**Shear modulus and bulk modulus across crystals of space group P1**

This brief covers 8 crystals of space group P1. For each, it gives shear modulus and bulk modulus. The values come from PET-OMAD-S calculations run in UPET 0.3.1.

```
crystal        shear modulus (GPa)  bulk modulus (GPa)
ZnHg2SeS2                       19                60.0
Ga7Sb3As3P                      35                58.5
Sr3CaZn2W2O12                   57               143.2
Sc2GeTe2Se2                     29                48.2
Ga4In2SbAs3P2                   32                60.6
Mg4SiGe2SnN8                    80               147.4
In4B2As3P3                      40                75.8
AlGa3InN5                       86               171.1
```

Sorting by shear modulus roughly sorts by bulk modulus too. The crystals with a higher shear modulus mostly show a higher bulk modulus. The trend fails for Ga7Sb3As3P and ZnHg2SeS2. By shear modulus, Ga7Sb3As3P is ahead: 35 GPa against 19 GPa. By bulk modulus, the result is lower for Ga7Sb3As3P: 58.5 GPa against 60.0 GPa. Of the crystals listed, 3 contain phosphorus. On average, their bulk modulus is 65.0 GPa. For the others it is 114.0 GPa.